**Density, minimum optical phonon frequency and maximum zone-centre phonon frequency without LO shift of crystals of space group R-3m that contain oxygen**

The table lists the density, minimum optical phonon frequency and maximum zone-centre phonon frequency without LO shift of 8 crystals of space group R-3m that contain oxygen. All values were calculated with SevenNet-0+D3(BJ) in SevenNet.

```
crystal         density (g/cm³)  min. optical phonon at Γ (cm⁻¹)  max. phonon at Γ, no LO shift (cm⁻¹)
TiSiO4                    1.895                          −180.58                                1115.1
SnSiO4                    2.612                          −255.24                                1136.2
SrCa2Zr2Nb2O12            4.492                          −198.82                                 901.5
Cs2CdS2O6                 4.688                            66.74                                 921.4
KLaO2                     4.747                            87.39                                 409.9
NaLaO2                    5.062                           109.34                                 415.9
Y4Zr3HfO14                5.880                            20.20                                 784.1
ZrGeO4                    6.193                          −121.50                                 628.4
```

SnSiO4 has the highest maximum zone-centre phonon frequency without LO shift in the table, at 1136.2 cm⁻¹. KLaO2 has the lowest maximum zone-centre phonon frequency without LO shift, at 409.9 cm⁻¹. The minimum optical phonon frequency mostly goes down as the maximum zone-centre phonon frequency without LO shift goes up. Cs2CdS2O6 and ZrGeO4 go against this. Cs2CdS2O6 has the higher maximum zone-centre phonon frequency without LO shift (921.4 cm⁻¹ against 628.4 cm⁻¹), yet its minimum optical phonon frequency is higher (66.74 cm⁻¹ against −121.50 cm⁻¹). Some frequencies here may be negative. Those are imaginary, and they mean the structure does not hold in this form. A calculation like this says nothing about whether each crystal can be made. A few of them are known only on paper.